Calculated effective hole mass and band gap of crystals that contain calcium

The table below gives the effective hole mass and band gap of 11 crystals that contain calcium. All values were obtained from r2SCAN+rVV10 calculations carried out in the unnamed code.

| crystal | structure | hole mass (mₑ) | band gap (eV) |
|---|---|---|---|
| CaHf2PbO6 | Imm2 | 1.721 | 3.78 |
| Sr3CaNb2O9 | P-3m1 | 1.495 | 3.39 |
| BaCaTi2O6 | P4mm | 1.401 | 2.23 |
| BaCaWPbO6 | I-4 | 1.368 | 3.09 |
| Ca2Ti2SO5 | Amm2 | 0.990 | 2.33 |
| CaZnSn2O4 | P4mm | 0.926 | 1.67 |
| Ca3MnO4 | P4/mmm | 0.877 | 1.48 |
| Ca2TaInO6 | P4/mmm | 0.629 | 1.40 |
| CaHfN2 | I4_1/amd | 0.577 | 0.46 |
| Sr2Ca2BiSbO | I4mm | 0.270 | 1.12 |
| BaSrCa2Sb2O | I4mm | 0.254 | 0.94 |

Of the crystals considered, CaHf2PbO6 has the largest band gap, at 3.78 eV, whereas CaHfN2, at 0.46 eV, has the smallest. The band gap and the effective hole mass broadly increase together across the table. BaCaWPbO6 and BaCaTi2O6 depart from this pattern: with 3.09 eV against 2.23 eV, BaCaWPbO6 has the larger band gap, yet its effective hole mass of 1.368 mₑ is smaller than the 1.401 mₑ found for BaCaTi2O6.